The table lists the densities of states near the Fermi level of 15 crystals of space group P3m1, calculated with revTPSS in VASP 6.6.1. Structures: relaxed with r2SCAN prior to these calculations. Mean atomic mass: computed from the formula, independent of the calculations.

```json
[
  {"crystal": "AlCoCuIr", "DOS within 0.2 eV of the Fermi level (states/eV per atom)": 0.869, "mean atomic mass (u)": 85.42},
  {"crystal": "TaNbVN3", "DOS within 0.2 eV of the Fermi level (states/eV per atom)": 0.595, "mean atomic mass (u)": 61.14},
  {"crystal": "TiNb3Mo2C3", "DOS within 0.2 eV of the Fermi level (states/eV per atom)": 0.524, "mean atomic mass (u)": 61.61},
  {"crystal": "ZrNb3Mo2C3", "DOS within 0.2 eV of the Fermi level (states/eV per atom)": 0.494, "mean atomic mass (u)": 66.43},
  {"crystal": "HfNb3Mo2C3", "DOS within 0.2 eV of the Fermi level (states/eV per atom)": 0.487, "mean atomic mass (u)": 76.13},
  {"crystal": "NbWCN", "DOS within 0.2 eV of the Fermi level (states/eV per atom)": 0.454, "mean atomic mass (u)": 75.69},
  {"crystal": "CuAgAuSn", "DOS within 0.2 eV of the Fermi level (states/eV per atom)": 0.388, "mean atomic mass (u)": 121.77},
  {"crystal": "Nb3WMo2C3", "DOS within 0.2 eV of the Fermi level (states/eV per atom)": 0.371, "mean atomic mass (u)": 76.72},
  {"crystal": "TaWMo2C4", "DOS within 0.2 eV of the Fermi level (states/eV per atom)": 0.347, "mean atomic mass (u)": 75.59},
  {"crystal": "CoNiRuSi6", "DOS within 0.2 eV of the Fermi level (states/eV per atom)": 0.342, "mean atomic mass (u)": 43.02},
  {"crystal": "Al3Cu3Ir2", "DOS within 0.2 eV of the Fermi level (states/eV per atom)": 0.341, "mean atomic mass (u)": 82.00},
  {"crystal": "NbMoN2", "DOS within 0.2 eV of the Fermi level (states/eV per atom)": 0.322, "mean atomic mass (u)": 54.22},
  {"crystal": "AlInSbN", "DOS within 0.2 eV of the Fermi level (states/eV per atom)": 0.211, "mean atomic mass (u)": 69.39},
  {"crystal": "MgCd2SnO4", "DOS within 0.2 eV of the Fermi level (states/eV per atom)": 0.084, "mean atomic mass (u)": 53.98},
  {"crystal": "Ga3InSb2As2", "DOS within 0.2 eV of the Fermi level (states/eV per atom)": 0.032, "mean atomic mass (u)": 89.67}
]
```

Extremes of density of states near the Fermi level: maximum 0.869 states/eV per atom (AlCoCuIr), minimum 0.032 states/eV per atom (Ga3InSb2As2). Within this set, the mean atomic mass gives no useful indication of the density of states near the Fermi level. Mean density of states near the Fermi level: 0.533 states/eV per atom for the 3 crystals that contain copper, 0.355 states/eV per atom for the rest.